### Calculated minimum direct gap, electron affinity and ionisation energy for films with (100) faces

Calculations with PBE0@PBE in GPAW 26.7.0 gave the minimum direct gap, electron affinity and ionisation energy of the 13 films with (100) faces listed here. Before these calculations, all structures had been relaxed using PBEsol.

```
crystal          crystal structure    film  minimum direct gap (eV)  electron affinity (eV)  ionisation energy (eV)
GeO2(100)                 P4_12_12   5.0 Å                      6.3                     4.0                  10.186
ZrHfO4(100)                   Pmmn   7.1 Å                      6.2                     1.2                   7.394
ZnCl2(100)                  Pna2_1  12.8 Å                      5.5                     3.1                   8.594
KLiZnS2(100)                 I-4m2   7.8 Å                      4.5                     2.1                   6.573
MgZn2Te2Se(100)               Imm2   4.3 Å                      4.0                     2.5                   6.521
SnSiO4(100)                 Pmn2_1   5.9 Å                      3.9                     5.4                   9.287
GaAl3N4(100)                Pmn2_1   4.7 Å                      3.8                     2.9                   6.693
SiGeO4(100)                 Pmn2_1   8.3 Å                      3.7                     4.9                   8.681
BaLiTeF(100)                P4/nmm   8.9 Å                      3.4                     1.4                   4.783
Cs2S3(100)                  Cmc2_1  11.4 Å                      3.3                     2.0                   5.319
AlIn4As3P2(100)                 C2  18.7 Å                      2.1                     2.9                   5.000
Ga3SbAs2(100)                 Imm2   6.2 Å                      1.9                     4.2                   5.529
Al3In2As5(100)                Imm2   6.2 Å                      1.8                     4.4                   5.934
```

A larger minimum direct gap mostly went together with a higher ionisation energy. Not every crystal followed this tendency. KLiZnS2(100), with a minimum direct gap of 4.5 eV, had a larger minimum direct gap than SiGeO4(100) (3.7 eV), yet its ionisation energy of 6.573 eV was lower than the 8.681 eV of SiGeO4(100). Another exception was found for BaLiTeF(100) and Al3In2As5(100). Although BaLiTeF(100) had the larger minimum direct gap, at 3.4 eV compared with 1.8 eV for Al3In2As5(100), its ionisation energy (4.783 eV) was lower than that of Al3In2As5(100) (5.934 eV).